The table lists elastic constant C12 and Young's modulus for 11 crystals that contain lanthanum, calculated with PBEsol in the unnamed plane-wave code.

| crystal | structure | C12 (GPa) | Young's modulus (GPa) |
|---|---|---|---|
| ThLaRu6B4 | P6/mmm | 178 | 274.37 |
| La2TiInO6 | R-3 | 156 | 135.35 |
| K2La2Si3O10 | I4/mmm | 122 | 177.60 |
| LaSc2N3 | P-3m1 | 95 | 269.46 |
| NaLaSn2O6 | P4/mmm | 75 | 205.03 |
| LaCuO2 | P6_3/mmc | 72 | 74.02 |
| LaCd2Ru2B | P4/mmm | 64 | 164.83 |
| La2TeS2 | P-3m1 | 53 | 64.93 |
| LiLaIn6 | P4/mmm | 36 | 58.89 |
| La2Zn | I4/mcm | 32 | 54.08 |
| LaH2F | P6/mmm | 32 | 59.98 |

Elastic constant C12 and Young's modulus tend to rise together. La2TiInO6 is an exception: its elastic constant C12 is higher than that of NaLaSn2O6 (156 GPa against 75 GPa), yet its Young's modulus is lower (135.35 GPa against 205.03 GPa).